**Calculated density of states near the Fermi level, density and elastic constant C12 for crystals of four elements**

This table holds calculated density of states near the Fermi level, density and elastic constant C12 for 8 crystals of four elements. The method was PBE, and the program VASP.

```
crystal    structure  DOS within 0.2 eV of the Fermi level (states/eV per atom)  density (g/cm³)  C12 (GPa)
Al4Bi2SbP       P3m1                                                        0.1            4.850      34.53
Li2MnCoP2      P-4m2                                                        0.5            3.902      45.69
CdSnSeS       P4/mmm                                                        0.2            5.843      53.14
ScV2BrN2       P-6m2                                                        0.8            5.345      59.26
Sr2MgReO6      Fm-3m                                                        0.4            6.314      84.76
BaNb2PbO6      Fm-3m                                                        0.3            7.544     106.12
Zr2TaNbN4      P-6m2                                                        0.4            9.357     174.58
HfTaNbC3        I4mm                                                        0.3           11.621     203.33
```

The highest elastic constant C12 in the table is that of HfTaNbC3, at 203.33 GPa, and the lowest is that of Al4Bi2SbP, at 34.53 GPa. A higher density mostly goes together with a higher elastic constant C12 in this table. Al4Bi2SbP and Li2MnCoP2 do not follow the tendency. The density is 4.850 g/cm³ for Al4Bi2SbP and 3.902 g/cm³ for Li2MnCoP2, so higher for Al4Bi2SbP, while the elastic constant C12 of Al4Bi2SbP (34.53 GPa) is lower than that of Li2MnCoP2 (45.69 GPa). The mean elastic constant C12 is 161.34 GPa among the 3 crystals that contain niobium and 55.48 GPa among the remainder.